### A table of median optical transition energy and reflectance at 589 nm for crystals of four elements

The table lists the calculated median optical transition energy and reflectance at 589 nm of 7 crystals of four elements, obtained at the r2SCAN (shifted to the evGW0@PBEsol gap) level with VASP.

```
crystal              median optical transition energy (eV)  reflectance at 589 nm (%)
Ba2TaBiO6 (C2/m)                                       8.1                       14.8
Sr2ZrTiO6 (P4/mmm)                                    10.0                       11.8
CuBSeS (P-4)                                           5.9                       25.6
CuBSeS (I2_12_12_1)                                    6.0                       25.4
ZrTiPb2O6 (P4/mmm)                                     7.0                       19.4
Ca2ZrTiO6 (P4/mmm)                                     9.6                       11.5
Ba2ZrTiO6 (P4/mmm)                                    10.1                       13.2
```

No crystal in the table exceeded the median optical transition energy of Ba2ZrTiO6, which came to 10.1 eV, and none fell below the 5.9 eV of CuBSeS (P-4). Broadly, the crystals with the higher reflectances at 589 nm were those with the lower median optical transition energies. Not every pair followed this tendency. Ba2ZrTiO6 had the higher reflectance at 589 nm (13.2 % against 11.5 % for Ca2ZrTiO6), yet its median optical transition energy was higher: 10.1 eV against 9.6 eV. The mean median optical transition energy was 9.2 eV for the 4 crystals that contain zirconium and 6.7 eV for the remainder.